## A table of crystals that contain gallium with maximum zone-centre phonon frequency without LO shift, mean nearest-neighbour distance and band gap

Here are 15 crystals that contain gallium. We calculated their maximum zone-centre phonon frequency without LO shift, mean nearest-neighbour distance and band gap with PBEsol, using VASP. Band gaps from PBEsol are usually smaller than measured ones. We cannot tell from these calculations whether each crystal can actually be made. Some exist only on paper.

| crystal | structure | max. phonon at Γ, no LO shift (cm⁻¹) | mean nearest-neighbour distance (Å) | band gap (eV) |
|---|---|---|---|---|
| Al2Ga | CdI2 type | 272 | 2.8481 | 0.000 |
| GaCu2Ag | P4/mmm | 199 | 2.5615 | 0.000 |
| Ga2Cu | CdI2 type | 210 | 2.5338 | 0.000 |
| AlGaIn2As4 | P-42m | 335 | 2.5120 | 0.238 |
| Al2GaSb2P | Imm2 | 419 | 2.4709 | 0.386 |
| Ga4SbAsP2 | Pmm2 | 336 | 2.4197 | 0.358 |
| Ga2InAsP2 | Imm2 | 346 | 2.4027 | 0.677 |
| Ga2BP3 | I-4m2 | 648 | 2.1902 | 0.523 |
| GaInSbN | R3m | 535 | 2.1816 | 0.000 |
| Sc3GaN4 | P-6m2 | 654 | 2.0970 | 1.257 |
| Ga4C3 | R-3m | 670 | 2.0045 | 0.197 |
| Al2GaPN2 | P3m1 | 701 | 1.9909 | 0.000 |
| GaIn2Cu3O6 | C2/m | 673 | 1.9009 | 0.460 |
| LiGaO2 | Pna2_1 | 689 | 1.8793 | 3.258 |
| Ga2O3 | P3_121 | 799 | 1.8107 | 1.681 |

The maximum zone-centre phonon frequency without LO shift runs from 199 cm⁻¹ for GaCu2Ag up to 799 cm⁻¹ for Ga2O3. Put the maximum zone-centre phonon frequency without LO shift next to the mean nearest-neighbour distance. Mostly, when one goes up, the other goes down. But look at Al2Ga and GaCu2Ag. Al2Ga has the higher maximum zone-centre phonon frequency without LO shift, 272 cm⁻¹ against 199 cm⁻¹. Yet its mean nearest-neighbour distance is larger: 2.8481 Å against 2.5615 Å. Now group them. Crystals that contain oxygen: 3 of them, mean maximum zone-centre phonon frequency without LO shift 720 cm⁻¹. All the others: mean maximum zone-centre phonon frequency without LO shift 444 cm⁻¹.